All band gap and volume per atom values for the 8 crystals that contain beryllium below were calculated in the unnamed code at the r2SCAN level.

```json
[
  {"crystal": "BeCu2GeSe4 (I-4)", "band gap (eV)": 0.62, "volume per atom (Å³)": 20.256},
  {"crystal": "BeCu2GeTe2Se2 (C2)", "band gap (eV)": 0.16, "volume per atom (Å³)": 22.890},
  {"crystal": "Be3In (P-6m2)", "band gap (eV)": 0.00, "volume per atom (Å³)": 13.431},
  {"crystal": "BeCuS2 (P-4m2)", "band gap (eV)": 0.00, "volume per atom (Å³)": 15.764},
  {"crystal": "BeSnSb2 (I-42d)", "band gap (eV)": 0.29, "volume per atom (Å³)": 28.168},
  {"crystal": "YNbBe2Ge2 (P-3m1)", "band gap (eV)": 0.00, "volume per atom (Å³)": 15.536},
  {"crystal": "Zn3BeSe4 (P-43m)", "band gap (eV)": 2.48, "volume per atom (Å³)": 21.255},
  {"crystal": "Be12Pt (I4/mmm)", "band gap (eV)": 0.00, "volume per atom (Å³)": 8.401}
]
```

The volume per atom is largest for BeSnSb2, at 28.168 Å³, and smallest for Be12Pt, at 8.401 Å³. There is a general tendency for the volume per atom to be larger in crystals whose band gap is larger. BeCu2GeSe4 and BeCu2GeTe2Se2 go against this: BeCu2GeSe4 has the larger band gap of the two (0.62 eV against 0.16 eV), yet its volume per atom is smaller (20.256 Å³ against 22.890 Å³). Zn3BeSe4 and BeSnSb2 likewise depart from the tendency, since Zn3BeSe4 has the larger band gap (2.48 eV versus 0.29 eV) while its volume per atom of 21.255 Å³ is smaller than the 28.168 Å³ found for BeSnSb2.